### Data: formation energies of crystals that contain cobalt

The following 11 crystals that contain cobalt are listed with their formation energies, as calculated in CP2K with PBE. Mean atomic mass: from the formula, not from the calculations.

\begin{tabular}{lrrr}
\hline
crystal & structure & formation energy (eV/atom) & mean atomic mass (u) \\
\hline
TiCoO3 & R-3 & -2.12 & 30.96 \\
CoNiO2 & R-3m & -0.85 & 37.41 \\
Co3Ni2Si10 & I4/mmm & -0.39 & 38.34 \\
Co2PdRuSi8 & P4/mmm & -0.31 & 45.84 \\
Co2PdIrSi8 & P4/mmm & -0.35 & 53.43 \\
TiCoGe & P-62m & -0.54 & 59.81 \\
Al4Co2NiPt & P4/mmm & -0.68 & 59.95 \\
CoNiGe2 & Pmn2\_1 & -0.24 & 65.72 \\
CoRu11 & Pmm2 & 0.04 & 97.56 \\
CoPtGe2 & Pmn2\_1 & -0.31 & 99.82 \\
CoRu2W & P4/mmm & -0.01 & 111.23 \\
\hline
\end{tabular}

Formation energy and mean atomic mass tend to rise together: where formation energy is higher, mean atomic mass is mostly higher. One exception: Co2PdRuSi8, with formation energy -0.31 eV/atom, has a mean atomic mass of 45.84 u, while Al4Co2NiPt, with formation energy -0.68 eV/atom, has 59.95 u. So Co2PdRuSi8 has the higher formation energy but its mean atomic mass is lower. Of the crystals listed, 3 contain ruthenium. Their mean formation energy is -0.09 eV/atom, against -0.69 eV/atom for the others.